Consider the following 9 point defects in crystals that contain scandium. Their maximum shift of a host atom and gap between filled and empty levels were calculated using the unnamed plane-wave code at the PBEsol level, and the results are given in the table.

| crystal | crystal structure | defect | max. shift of a host atom (Å) | gap between filled and empty levels (eV) |
|---|---|---|---|---|
| Y3Sc2Al3O12 | Ia-3d | Sc-on-Y antisite, cell of 80 atoms | 0.102 | 4.15 |
| ScZnAlO4 | R3m | O vacancy (next to 3 Sc and 1 Zn), −3% biaxial strain in the (0001) plane, cell of 27 atoms | 0.396 | 2.06 |
| Sc3AlIn2N6 | P31m | Al-on-In antisite, cell of 36 atoms | 0.224 | 1.72 |
| YScAlGaN4 | Pm | Y-on-Sc antisite, cell of 32 atoms | 0.135 | 1.71 |
| SrSc2ZrO6 | Pmc2_1 | O vacancy (site 4 of 4), cell of 39 atoms | 0.126 | 0.79 |
| Sc3AlN4 | C2/m | Sc-on-Al antisite, cell of 32 atoms | 0.075 | 0.09 |
| Sc6InN7 | C2/m | Sc vacancy (site 3 of 3), cell of 41 atoms | 0.154 | 0.00 |
| Sc2InN3 | P-3m1 | F interstitial, cell of 25 atoms | 0.283 | 0.00 |
| YSc3AlN5 | Cm | Sc vacancy (site 3 of 3), cell of 49 atoms | 0.227 | 0.00 |

Setting the maximum shift of a host atom against the gap between filled and empty levels, we find no consistent pattern in these crystals. The maximum shift of a host atom hardly distinguishes the Al-on-In antisite in Sc3AlIn2N6 (0.224 Å) from the Sc vacancy in YSc3AlN5 (0.227 Å), yet their gaps between filled and empty levels differ markedly, at 1.72 eV and 0.00 eV.